PBE+D3(BJ) calculations in Quantum ESPRESSO gave the band gaps listed here for 14 crystals that contain gallium. Structures: relaxed with PBE before these calculations. Mean atomic mass comes from the formula, not from the calculations.

```
crystal     structure  mean atomic mass (u)  band gap (eV)
GaAlAs2           R3m                 61.64            0.7
GaB5P6             Cm                 25.80            0.2
Ga3InN4            Pm                 47.50            0.8
GaInSbAs           Cm                 95.31            0.0
GaInAg2S4         I-4                 66.07            0.6
Ga4SbAsP2         R3m                 67.19            0.0
Ga2In2Sb3P        R3m                 95.67            0.0
GaAlP2            R3m                 39.66            1.6
GaAlN2            R3m                 31.18            2.5
GaAlSb2           R3m                 85.06            0.1
GaAl3As4          R3m                 56.29            1.0
GaSb3As4          R3m                 91.84            0.2
GaN          wurtzite                 41.87            1.7
GaAlN2         Pmn2_1                 31.18            2.8
```

For GaAlN2 (R3m) 2.5 eV, GaAlP2 1.6 eV, GaAlAs2 0.7 eV, GaAlSb2 0.1 eV, where only one element changes down its group, the band gap declines at each step. The mean atomic mass mostly falls as the band gap rises: a larger band gap tends to come with a lower mean atomic mass. Compare GaAl3As4 and GaB5P6: the band gap is 1.0 eV against 0.2 eV, so larger for GaAl3As4, but the mean atomic mass of GaAl3As4, 56.29 u, is higher than the 25.80 u of GaB5P6. The 4 crystals that contain nitrogen have a mean band gap of 1.9 eV, the others one of 0.4 eV.